We calculated the shear modulus, formation energy, longitudinal speed of sound and volume per atom of 8 crystals of the Cu3Au type with PBEsol in SIESTA 5.4.2. The table reports the results.

| crystal | shear modulus (GPa) | formation energy (eV/atom) | longitudinal speed of sound (km/s) | volume per atom (Å³) |
|---|---|---|---|---|
| LaSn3 | 27.4 | -0.6086 | 3.45 | 27.0 |
| YNi3 | 66.9 | -0.2129 | 5.50 | 13.6 |
| CdPt3 | 57.2 | -0.1831 | 4.01 | 15.8 |
| NaSn3 | 12.1 | -0.1638 | 3.08 | 25.9 |
| NaPb3 | 11.7 | -0.1354 | 2.33 | 28.9 |
| NaGe3 | 18.8 | 0.0698 | 3.93 | 19.3 |
| Cd3Ni | 33.2 | 0.0957 | 3.95 | 17.3 |
| AgMo3 | 93.7 | 0.3928 | 5.90 | 15.4 |

Crystals with a higher longitudinal speed of sound tend to have a higher shear modulus as well. The tendency does not hold for NaGe3 and LaSn3. Although the longitudinal speed of sound is higher for NaGe3, at 3.93 km/s compared with 3.45 km/s, its shear modulus of 18.8 GPa is lower than the 27.4 GPa of LaSn3. Of the crystals in the table, 3 contain sodium. Their shear modulus averages 14.2 GPa, against 55.7 GPa for the others.